# Crystals that contain arsenic: density and maximum zone-centre phonon frequency without LO shift

What follows are the calculated density and maximum zone-centre phonon frequency without LO shift of 16 crystals that contain arsenic. The method was PBEsol, and the program was the unnamed code.

```
crystal      structure  density (g/cm³)  max. phonon at Γ, no LO shift (cm⁻¹)
In5As4P            I-4              5.4                                   302
Sc2Al2As3N      I4/mmm              4.6                                   738
Al7AsP6             Cm              2.6                                   437
Tl3AsSe3           R3m              7.9                                   233
Nb6As5P          P-62m              7.9                                   347
Al2In2SbAs3         Pm              4.9                                   349
InBAs2             R3m              5.6                                   619
MgAs2O6           C2/m              4.0                                   938
Zr4As4C         I4/mmm              4.9                                   385
Al2GaInBAs5        R3m              4.7                                   618
GaIn2As2P           Cm              5.3                                   340
Rb3As5O9          P31m              3.7                                   826
Ga4BiSbAs2        Pmm2              6.0                                   236
GePbAs2          I-42d              7.1                                   265
AlAsN2            P3m1              4.0                                   843
ZrZn4As2N2      P4/mmm              6.5                                   549
```

By maximum zone-centre phonon frequency without LO shift, Nb6As5P and Al2In2SbAs3 are close to twins, at 347 cm⁻¹ and 349 cm⁻¹. By density, they are clearly apart, at 7.9 g/cm³ and 4.9 g/cm³. In most cases, the crystals with the higher maximum zone-centre phonon frequency without LO shift show the lower density.

Compare Sc2Al2As3N with Al7AsP6. The maximum zone-centre phonon frequency without LO shift is 738 cm⁻¹ for Sc2Al2As3N and 437 cm⁻¹ for Al7AsP6. The density is 4.6 g/cm³ for Sc2Al2As3N and 2.6 g/cm³ for Al7AsP6. So Sc2Al2As3N has the higher maximum zone-centre phonon frequency without LO shift but the higher density. ZrZn4As2N2 and GaIn2As2P also go against the trend. ZrZn4As2N2 has the higher maximum zone-centre phonon frequency without LO shift, at 549 cm⁻¹ against 340 cm⁻¹. Yet its density of 6.5 g/cm³ is higher than the 5.3 g/cm³ of GaIn2As2P. The mean density comes to 4.2 g/cm³ for the 5 crystals that contain aluminium. It comes to 5.8 g/cm³ for all the others.